The following 11 crystals of space group P4/nmm are shown with formation energy, mean nearest-neighbour distance and density. The calculations used r2SCAN and were run in GPAW 26.7.0. The mean atomic mass is not a calculated result. It follows from the formula.

```
crystal,formation energy (eV/atom),mean nearest-neighbour distance (Å),density (g/cm³),mean atomic mass (u)
ZrAgGe2,-0.40,2.7590,7.93,86.1
TiCd,-0.08,2.8555,7.14,80.1
SrSbP,-0.83,2.6522,4.59,80.1
HgHF,-0.44,2.2554,9.92,73.5
BaMgAsF,-2.31,2.6733,4.53,63.9
SrAlP,-0.76,2.5147,2.95,48.5
NbAlC,-0.32,2.0681,5.58,44.0
NaBe2Ge2,0.04,2.4686,4.01,37.3
YAlN2,-1.43,1.9855,4.99,36.0
LiBe2Ge2,0.00,2.3946,3.90,34.0
Mg4SiGe,-0.27,2.7506,2.56,33.0
```

The density ranges from 2.56 g/cm³ for Mg4SiGe to 9.92 g/cm³ for HgHF. The mean atomic mass and the density tend to go together. A higher mean atomic mass usually comes with a higher density.

Not every pair fits. For SrAlP the mean atomic mass is 48.5 u, for YAlN2 it is 36.0 u, so SrAlP has the higher mean atomic mass. Its density, 2.95 g/cm³, is still lower than that of YAlN2, 4.99 g/cm³. The atoms of SrAlP are heavier on average than those of YAlN2. Yet SrAlP is the less dense crystal. Its atoms take more room, 27.28 Å³ against 11.98 Å³. Since density is mean atomic mass divided by volume per atom, this explains it. SrSbP and NbAlC break the tendency too. SrSbP has the higher mean atomic mass, 80.1 u against 44.0 u. Yet its density is lower: 4.59 g/cm³ against 5.58 g/cm³. The volume per atom of SrSbP is 29.00 Å³. That of NbAlC is 13.09 Å³. This difference makes SrSbP less dense, even with its heavier atoms. Density is mean atomic mass over volume per atom.